### Computed volume per atom, minimum direct gap and formation energy for crystals that contain oxygen

We calculate volume per atom, minimum direct gap and formation energy for 15 crystals that contain oxygen with r2SCAN+rVV10, running the unnamed code, and list the results below. Unlike the other columns, the mean atomic mass is read off the formula rather than computed. Whether each of these crystals can actually be made does not follow from the calculations, and some are known only on paper.

| crystal | structure | volume per atom (Å³) | minimum direct gap (eV) | formation energy (eV/atom) | mean atomic mass (u) |
|---|---|---|---|---|---|
| Cu2O | Fd-3m | 24.24 | 1.25 | −0.21 | 47.7 |
| Cu2O | Cmcm | 12.77 | 1.27 | −0.39 | 47.7 |
| Cu2O | Pn-3m | 12.61 | 0.81 | −0.49 | 47.7 |
| ZnSn3O4 | Amm2 | 17.06 | 2.27 | −1.37 | 60.7 |
| CO2 | R-3c | 13.46 | 7.39 | −1.40 | 14.7 |
| MgSn3O4 | Amm2 | 17.08 | 2.50 | −1.69 | 55.6 |
| InPO4 | I4_1/amd | 10.90 | 4.04 | −2.28 | 35.0 |
| ZrAl2PbO6 | R32 | 10.38 | 3.04 | −2.86 | 44.8 |
| La2ZrPbO6 | R32 | 17.21 | 2.02 | −2.90 | 67.2 |
| BaZrAl2O6 | R32 | 10.75 | 3.53 | −3.23 | 37.9 |
| ScPO4 | I4_1/amd | 10.40 | 5.49 | −3.23 | 23.3 |
| LuPO4 | I4_1/amd | 11.35 | 6.87 | −3.32 | 45.0 |
| YPO4 | I4_1/amd | 11.86 | 6.82 | −3.36 | 30.6 |
| SrZrAl2O6 | R32 | 10.14 | 4.00 | −3.37 | 32.9 |
| CaZrAl2O6 | R32 | 9.75 | 4.26 | −3.42 | 28.1 |

- The minimum direct gap spans from 0.81 eV for Cu2O (Pn-3m) to 7.39 eV for CO2.
- The mean atomic mass and the minimum direct gap tend to move in opposite directions: a higher mean atomic mass usually comes with a smaller minimum direct gap.
- Not every pair follows the pattern. For LuPO4 and SrZrAl2O6, the mean atomic masses are 45.0 u and 32.9 u, so LuPO4 has the higher mean atomic mass, yet the minimum direct gaps are 6.87 eV and 4.00 eV, and the minimum direct gap of LuPO4 is the larger one.
- Down one group of the periodic table the minimum direct gap decreases step by step: CaZrAl2O6 4.26 eV, SrZrAl2O6 4.00 eV, BaZrAl2O6 3.53 eV.
- Among these crystals, 3 contain copper. Their minimum direct gap averages 1.11 eV, while the rest average 4.35 eV.